Computed volume per atom and density of crystals that contain nickel

This table gives the volume per atom and density of 13 crystals that contain nickel. Every value was computed with LDA using GPAW.

| crystal | structure | volume per atom (Å³) | density (g/cm³) |
|---|---|---|---|
| K2NiAs2 | Cmcm | 24.17 | 3.94 |
| LuY3Ni4Sb4 | P-43m | 19.64 | 8.20 |
| LuYNi2Sb2 | P-4m2 | 19.42 | 8.90 |
| BaNi2As2 | I4/mmm | 18.85 | 7.13 |
| NiSe2 | Pa-3 | 16.07 | 7.46 |
| CdNiPd2 | Pmm2 | 14.06 | 11.33 |
| NiCu2Sn | Pm | 12.81 | 9.87 |
| Al4CoNi2Ag | P4/mmm | 12.28 | 6.63 |
| Co2NiSi2 | P3m1 | 11.30 | 6.84 |
| NiSi | Pmmn | 11.07 | 6.51 |
| NiSi | P2_13 | 10.92 | 6.60 |
| NiCu | CsCl type | 10.49 | 9.68 |
| Mn6NiIrN2 | P4/mmm | 9.78 | 10.33 |

At 24.17 Å³, the volume per atom of K2NiAs2 is the largest listed. Mn6NiIrN2 sits at the other end with 9.78 Å³. In this set, knowing the density of a crystal says little about its volume per atom. Mean atomic mass over volume per atom gives the density. For mass in u and volume in Å³, a factor of 1.6605 converts the result to g/cm³. Mean volume per atom: 11.10 Å³ for the 3 crystals that contain silicon, 15.76 Å³ for the others.